**Crystals that contain molybdenum: mean nearest-neighbour distance, density and bulk modulus**

For 13 crystals that contain molybdenum, I give the mean nearest-neighbour distance, density and bulk modulus below. These are calculated values, obtained with PBE as implemented in the unnamed code. The mean atomic mass needs no calculation. It is fixed by the formula.

```
crystal             mean nearest-neighbour distance (Å)  density (g/cm³)  mean atomic mass (u)  bulk modulus (GPa)
Nb2NiWMo4 (P4/mmm)                               2.7371           10.634                101.52              226.03
Ti2NbRu4Mo (Pmmm)                                2.6596            9.536                 86.11              234.24
WMoSi2Ge2 (Cm)                                   2.6418            9.184                 80.20              187.16
NbAlMo2 (Heusler)                                2.7544            8.046                 77.95              193.01
Hf2Mo5N7 (C2/m)                                  2.1405           10.194                 66.77              236.28
MoSiGe (I4mm)                                    2.6342            7.526                 65.55              180.57
NbMo3N4 (C2/m)                                   2.1761            8.829                 54.60              338.16
Co6MoSi6 (P6/mmm)                                2.3629            6.782                 47.54              218.67
WMoO6 (P2_1/m)                                   1.8161            5.382                 46.97              106.04
WMoO6 (P4/mmm)                                   1.9102            5.589                 46.97              222.17
Sr2MgMoO6 (Fm-3m)                                2.1162            5.139                 39.15              128.91
K2RuMoO6 (P4/mmm)                                2.1002            5.073                 37.12              170.77
Li2CuMo2O8 (P-1)                                 1.8561            4.438                 30.56               51.30
```

I see a tendency for a higher density to go with a higher bulk modulus. It is not without exceptions. I note an exception in Nb2NiWMo4 and NbMo3N4. The density is 10.634 g/cm³ for Nb2NiWMo4 and 8.829 g/cm³ for NbMo3N4, and the bulk modulus is 226.03 GPa and 338.16 GPa, so the bulk modulus of Nb2NiWMo4 is lower.

Averaged over the 5 crystals that contain oxygen, the bulk modulus is 135.84 GPa, against 226.76 GPa for the rest. The highest bulk modulus in the table belongs to NbMo3N4, at 338.16 GPa, and the lowest to Li2CuMo2O8, at 51.30 GPa.